**Crystals that contain nickel and their calculated formation energy, density and volume per atom**

Here we collect 15 crystals that contain nickel together with their formation energy, density and volume per atom. Every value was calculated with PBEsol, using CP2K.

```
crystal       structure  formation energy (eV/atom)  density (g/cm³)  volume per atom (Å³)
NiCu4              R-3m                        0.01             9.21                 11.28
Ni2AsBr           P-6m2                       -0.10             7.07                 15.98
ZnNiCu2          P4/mmm                       -0.13             9.08                 11.49
LiNiSn2           P-3m1                       -0.21             6.35                 19.82
CoNiPbS4             Cm                       -0.29             5.63                 19.09
La2GaNi8Cu        P-6m2                       -0.32             8.51                 14.32
MnCo2Ni4PtB8         Cm                       -0.33             8.77                  8.15
CoNi2PtGe4           Pm                       -0.34             9.74                 14.10
Al3NiCu2         P4/mmm                       -0.36             5.84                 12.63
CoNiSnS4             Cm                       -0.41             4.78                 18.10
CoNiGeS4             Cm                       -0.43             4.58                 16.51
FeCo2NiB4            Pm                       -0.44             7.52                  7.61
NiIrSi2          Pmn2_1                       -0.64             9.64                 13.22
Sc2NiPd         Heusler                       -0.69             6.46                 16.40
BaNiS3         P6_3/mmc                       -1.03             4.60                 21.09
```

Of all the crystals in the table, CoNi2PtGe4 has the highest density, 9.74 g/cm³, and CoNiGeS4 the lowest, 4.58 g/cm³. In most of the table, the density falls as the volume per atom rises, so that a larger volume per atom tends to come with a lower density. CoNi2PtGe4 and FeCo2NiB4 go against the tendency. Although the volume per atom of CoNi2PtGe4 is larger (14.10 Å³ versus 7.61 Å³), its density is higher than that of FeCo2NiB4 (9.74 g/cm³ versus 7.52 g/cm³). The mean atomic mass explains the result. For CoNi2PtGe4 it is 83 u, for FeCo2NiB4 only 34 u, and this difference outweighs the larger volume per atom of CoNi2PtGe4, so CoNi2PtGe4 is denser. Compare also Ni2AsBr with Al3NiCu2: with 15.98 Å³ against 12.63 Å³, the volume per atom of Ni2AsBr is larger, and still the density of Ni2AsBr is higher, at 7.07 g/cm³ against 5.84 g/cm³ for Al3NiCu2. Ni2AsBr is denser than Al3NiCu2 because its average atomic mass is higher, 68 u against 44 u. This more than makes up for its larger volume per atom. Averaged over the 4 crystals that contain sulfur, the density is 4.90 g/cm³, compared with 8.02 g/cm³ for the remaining crystals. A clear trend appears in CoNiGeS4 4.58 g/cm³, CoNiSnS4 4.78 g/cm³, CoNiPbS4 5.63 g/cm³: as one element moves down its group, the density goes up at each step.